The table below gives the formation energy, mean nearest-neighbour distance and effective hole mass of 16 crystals that contain magnesium, which I calculated with PBE in VASP. The mean atomic mass is not a calculated result but follows directly from the formula. The calculations do not establish that each of these crystals can be made, and some of them are purely hypothetical.

```
crystal                    formation energy (eV/atom)  mean nearest-neighbour distance (Å)  hole mass (mₑ)  mean atomic mass (u)
Mg3Cd3Te5S (P31m)                              −0.722                                 2.71            0.29                 90.02
LiMgF3 (Cmcm)                                  −3.234                                 1.99            2.22                 17.65
Mg2Zn2TeS3 (Pmm2)                              −0.950                                 2.45            0.59                 50.39
BaMg2AsP (P4mm)                                −0.871                                 2.70            0.53                 58.37
YMg2VO6 (Cc)                                   −2.709                                 1.91            5.42                 28.45
MgZn6CdO8 (Cm)                                 −1.524                                 2.01            0.48                 41.06
Mg2SiSnN4 (I-4)                                −0.729                                 1.90            1.09                 31.43
CaMgZnN2 (P2/c)                                −0.603                                 2.19            0.41                 31.56
Mg3Cd4Se5S2 (R3m)                              −0.905                                 2.59            0.35                 70.11
Mg5Se2S3 (R3m)                                 −1.345                                 2.49            0.76                 37.56
Mg3SnPb2Se6 (C2/m)                             −0.839                                 2.86            0.24                 89.99
MgCd2Te2Se (P3m1)                              −0.675                                 2.73            0.22                 97.22
CaMgTe4 (P2_1/c)                               −0.790                                 2.89            0.54                 95.80
MgHfTa2O8 (P2)                                 −3.057                                 1.97            2.27                 57.72
Mg6SbAs3 (Cm)                                  −0.535                                 2.70            0.14                 49.24
MgTlH3 (cubic perovskite)                       0.069                                 2.19            0.41                 46.34
```

YMg2VO6 has the largest effective hole mass in the table, at 5.42 mₑ, and Mg6SbAs3 the smallest, at 0.14 mₑ. As a rule, a larger effective hole mass goes with a lower formation energy here, with some exceptions. Mg2SiSnN4 goes against this. Its effective hole mass is larger than that of MgZn6CdO8 (1.09 mₑ against 0.48 mₑ), yet its formation energy is higher (−0.729 eV/atom against −1.524 eV/atom). There is a further exception in my results. For CaMgZnN2 I obtain an effective hole mass of 0.41 mₑ and a formation energy of −0.603 eV/atom, whereas for Mg3SnPb2Se6 the values are 0.24 mₑ and −0.839 eV/atom. So CaMgZnN2 has the larger effective hole mass, yet its formation energy is higher than that of Mg3SnPb2Se6. Mean effective hole mass: 2.72 mₑ for the 3 crystals that contain oxygen, 0.60 mₑ for the rest.